Here we look at 10 crystals that contain cadmium. For each of them the table gives the elastic constant C44 and elastic constant C13, calculated with PET-OMAD-S in UPET 0.3.1.

```
crystal           C44 (GPa)  C13 (GPa)
K4CdP2 (R-3m)           4.9        7.8
CdHg2Te3 (I-4m2)       15.9       35.0
CdPt2Sn (P-6m2)        53.7       94.3
Cd2HgTe3 (P3m1)        10.2       27.8
Zn2CdTeS2 (P3m1)       19.7       38.9
Cd2TeS (R-3m)          31.5       54.2
Zn2CdHgTe4 (R3m)       15.0       30.0
ZnCd3SeS3 (R3m)        17.3       42.6
CdPb3S4 (R-3m)         34.6       48.0
Y2CdS4 (I-42d)         26.4       33.9
```

The elastic constant C44 ranges from 4.9 GPa for K4CdP2 to 53.7 GPa for CdPt2Sn. Crystals with a higher elastic constant C44 tend to have a higher elastic constant C13 as well. Y2CdS4 and ZnCd3SeS3 are one example that goes against this tendency. Y2CdS4 has the higher elastic constant C44 (26.4 GPa against 17.3 GPa), but its elastic constant C13 is lower: 33.9 GPa against 42.6 GPa. Whether all of these crystals can be made is a question that calculations of this kind leave open, and some of them exist only on paper.